Calculated minimum direct gap, ionisation energy and electron affinity of films with (100) faces

For 11 films with (100) faces, the minimum direct gap, ionisation energy and electron affinity were calculated with r2SCAN, using GPAW 26.7.0, and are collected in the table below. Before these calculations, the structures had been relaxed with PBE.

| crystal | crystal structure | film | minimum direct gap (eV) | ionisation energy (eV) | electron affinity (eV) |
|---|---|---|---|---|---|
| Ga2O3(100) | C2/m | 18.2 Å | 2.61 | 7.4 | 4.8 |
| HfSiSe(100) | P4/nmm | 3.6 Å | 0.23 | 5.0 | 4.8 |
| AlGa2P2N(100) | Imm2 | 7.3 Å | 0.77 | 5.4 | 4.6 |
| Si2GeC(100) | Pmn2_1 | 8.6 Å | 0.89 | 5.0 | 4.4 |
| Ga2BAs3(100) | Imm2 | 7.6 Å | 0.84 | 5.2 | 4.3 |
| Ga3BiAs2(100) | I-4m2 | 8.5 Å | 0.50 | 4.5 | 4.0 |
| Pb6SeS5(100) | C2/m | 19.2 Å | 0.40 | 4.4 | 4.0 |
| In3AsP2(100) | I-4m2 | 8.5 Å | 1.32 | 5.3 | 4.0 |
| Al5As2P3(100) | Imm2 | 4.0 Å | 2.54 | 6.1 | 3.6 |
| CsAlBr4(100) | Pnma | 12.6 Å | 5.09 | 7.1 | 2.1 |
| K2PdAs2(100) | Cmcm | 6.6 Å | 0.80 | 1.8 | 1.0 |

On the whole, the ionisation energy and the minimum direct gap rise together: where the ionisation energy is higher, the minimum direct gap is mostly larger too. Compare HfSiSe(100) with K2PdAs2(100): the ionisation energy is higher for HfSiSe(100) (5.0 eV) than for K2PdAs2(100) (1.8 eV), while the minimum direct gap of HfSiSe(100) (0.23 eV) is smaller than that of K2PdAs2(100) (0.80 eV). This is an exception to the tendency. AlGa2P2N(100) and Si2GeC(100) also go against the tendency. The ionisation energy of AlGa2P2N(100) is higher, 5.4 eV compared with 5.0 eV, but its minimum direct gap is smaller, with 0.77 eV against 0.89 eV for Si2GeC(100). With 5.09 eV, the minimum direct gap of CsAlBr4(100) is the largest in the table. The minimum direct gap of HfSiSe(100), 0.23 eV, is the smallest. Among the crystals, 3 contain aluminium. Their mean minimum direct gap is 2.80 eV, while the other crystals have a mean of 0.95 eV.